# Point defects in crystals that contain zinc, calculated maximum gap near the Fermi level, change in volume per atom and substitution energy

This table holds calculated maximum gap near the Fermi level, change in volume per atom and substitution energy for 6 point defects in crystals that contain zinc. The method is LDA, and the program is GPAW.

| crystal | crystal structure | defect | max. gap near the Fermi level (eV) | change in volume (%) | substitution energy (eV) |
|---|---|---|---|---|---|
| MgZn2O3 | Cmc2_1 | La-doped, cell of 36 atoms | 1.705 | 4.27 | 0.127 |
| ZnS | R3m | Cl-doped, cell of 24 atoms | 2.020 | 2.32 | 1.825 |
| Zn4SeS3 | P3m1 | Cl-doped, cell of 32 atoms | 1.500 | 1.80 | 1.683 |
| MgZn2S3 | P3m1 | Ga-doped, +1% biaxial strain in the (0001) plane, cell of 24 atoms | 1.827 | 0.74 | 1.468 |
| ZnCdSeS | P3m1 | Ga-doped, cell of 36 atoms | 0.923 | 0.01 | 0.917 |
| ZnCd3S4 | P-43m | Cu-doped, cell of 32 atoms | 0.961 | −2.36 | 1.336 |

The maximum gap near the Fermi level is largest for Cl-doped ZnS, at 2.020 eV, and smallest for Ga-doped ZnCdSeS, at 0.923 eV. Crystals with a larger change in volume per atom mostly have a larger maximum gap near the Fermi level as well. Compare La-doped MgZn2O3 with Cl-doped ZnS. With 4.27 %, La-doped MgZn2O3 has the larger change in volume per atom (against 2.32 %), yet its maximum gap near the Fermi level of 1.705 eV is smaller than the 2.020 eV of Cl-doped ZnS.

The energies given are for neutral defects and for atoms exchanged with the pure elements.